The table gives the elastic constant C11 and volume per atom of 16 crystals of space group P6_3mc, all of which I computed at the PET-OMat-S level using UPET.

```
crystal   C11 (GPa)  volume per atom (Å³)
TaCrAlC         297                 13.04
NbSiC2          327                 12.50
Al4As3P         130                 22.82
CrAlMoC         303                 12.34
LiFeN           199                 10.72
Al2CuIr         234                 14.83
Al4AsP3         143                 21.49
ZrTiC2          222                 14.36
ScAlAu          206                 18.55
CaAuSb          115                 25.45
HfTaFe4         190                 13.48
La4CdS6O        104                 22.81
TaAlMoC         294                 14.05
HfFe4W          229                 12.99
HgZnTe2          58                 33.14
TaSiC2          342                 12.40
```

As a rule, though not without exceptions, the crystals with a larger volume per atom are those whose elastic constant C11 is lower. An exception is found for TaCrAlC and LiFeN: the volume per atom of TaCrAlC is larger (13.04 Å³ against 10.72 Å³), yet its elastic constant C11 is higher (297 GPa against 199 GPa). Of all entries, TaSiC2 has the highest elastic constant C11 (342 GPa) and HgZnTe2 the lowest (58 GPa).